For 16 crystals of space group P2_1/c I computed density, mean nearest-neighbour distance and minimum direct gap at the r2SCAN+D3(BJ) level in VASP. The table gives the values. The column with the mean atomic mass comes from the formulas, not from the calculations.

```
crystal   density (g/cm³)  mean atomic mass (u)  mean nearest-neighbour distance (Å)  minimum direct gap (eV)
CuTe2I              5.897                111.41                                 2.56                     1.01
AuTeI               7.574                150.49                                 2.67                     1.16
SbTeI               5.502                125.42                                 2.91                     1.17
AuCl3               4.858                 75.83                                 2.28                     1.49
Se                  4.304                 78.97                                 2.34                     1.51
AsS                 3.565                 53.49                                 2.24                     2.00
Hg2MoO4             7.563                 80.16                                 1.89                     2.11
InBr3               4.295                 88.63                                 2.50                     2.97
BiBr3               5.219                112.17                                 2.87                     3.08
TeH3CCl3            2.800                 31.12                                 1.75                     3.41
GeBr4               3.807                 78.45                                 2.28                     3.44
SiS2                2.247                 30.74                                 2.13                     3.63
SiBr4               3.455                 69.54                                 2.19                     4.75
H3CBr               2.372                 18.99                                 1.26                     4.87
H3CCl               1.392                 10.10                                 1.23                     5.85
H3CF                1.331                  6.81                                 1.15                     7.75
```

Crystals with a larger minimum direct gap mostly have a lower density. This does not hold for Hg2MoO4 and AuCl3. Although Hg2MoO4 has the larger minimum direct gap (2.11 eV against 1.49 eV), its density of 7.563 g/cm³ is higher than that of AuCl3, 4.858 g/cm³.

Among the entries, 4 crystals contain carbon. Their mean minimum direct gap comes to 5.47 eV, while the remaining crystals give 2.36 eV. The largest minimum direct gap in the table belongs to H3CF (7.75 eV), the smallest to CuTe2I (1.01 eV).